## Crystals that contain scandium: calculated formation energy, shear modulus and volume per atom

For 11 crystals that contain scandium, the formation energy, shear modulus and volume per atom were calculated with PBEsol using VASP, and the values are given below.

```
crystal       structure  formation energy (eV/atom)  shear modulus (GPa)  volume per atom (Å³)
Sc5GaN6           P-6m2                      −1.653                69.64                12.852
ScAl2BiO6            R3                      −2.747                96.23                10.379
ScAuSi     half-Heusler                      −0.726                50.10                19.083
ScAuTeS            Pmm2                      −0.908                28.29                22.165
Sc3AuPt2          P-3m1                      −1.072                41.20                17.848
ScInCu2         Heusler                      −0.348                51.49                15.787
ScAlPd2         Heusler                      −0.952                42.35                15.676
ScHfAl           P4/nmm                      −0.193                22.87                21.352
ScTaFe2         Heusler                      −0.238                89.78                13.875
YScSiGeO7            P1                      −2.990                52.85                12.577
LuScInN3           Imm2                      −1.260               118.82                12.264
```

The highest shear modulus in the table is found for LuScInN3 (118.82 GPa), the lowest for ScHfAl (22.87 GPa). Where the shear modulus is higher, the volume per atom is mostly smaller. One exception is given by ScTaFe2, whose shear modulus (89.78 GPa) is higher than that of YScSiGeO7 (52.85 GPa) while its volume per atom (13.875 Å³) is larger than that of YScSiGeO7 (12.577 Å³). A mean shear modulus of 39.86 GPa is found for the 3 crystals that contain gold, compared with 68.00 GPa for the rest.